PET-OMAD-S calculations with UPET were performed for 13 crystals of three elements, and the resulting density and volume per atom are given in the table. Unlike the other quantities, the mean atomic mass is fixed by the chemical formula and requires no calculation.

| crystal | density (g/cm³) | mean atomic mass (u) | volume per atom (Å³) |
|---|---|---|---|
| Ge3PbSe4 (Pm-3m) | 6.526 | 92.62 | 23.57 |
| Ti4Si3Ge (Cmmm) | 5.001 | 43.54 | 14.46 |
| Al5Cu3Ag2 (C2/m) | 6.018 | 54.13 | 14.94 |
| SrCaSn (Pnma) | 4.061 | 82.14 | 33.59 |
| WMoO6 (Pmm2) | 5.583 | 46.97 | 13.97 |
| Al3NiCu (P3m1) | 4.841 | 40.64 | 13.94 |
| Sn2Se3S (Fmm2) | 5.864 | 84.40 | 23.90 |
| KCdI3 (cubic perovskite) | 4.390 | 106.44 | 40.27 |
| Sc5GaN6 (Amm2) | 4.095 | 31.55 | 12.79 |
| Ta6SiSn (Pm-3) | 14.854 | 154.06 | 17.22 |
| ZrTaW (Imma) | 13.619 | 152.00 | 18.53 |
| CoNi3Si8 (P4/mmm) | 4.955 | 38.31 | 12.84 |
| Ga3As2N (P3m1) | 5.524 | 62.17 | 18.69 |

A broad positive correlation between mean atomic mass and volume per atom is observed, with a higher mean atomic mass mostly going together with a larger volume per atom. This tendency is not followed by Ta6SiSn and SrCaSn. Although the mean atomic mass of Ta6SiSn is higher (154.06 u against 82.14 u), its volume per atom of 17.22 Å³ is smaller than the 33.59 Å³ of SrCaSn. The upper end of the volume per atom range is occupied by KCdI3 (40.27 Å³) and the lower end by Sc5GaN6 (12.79 Å³).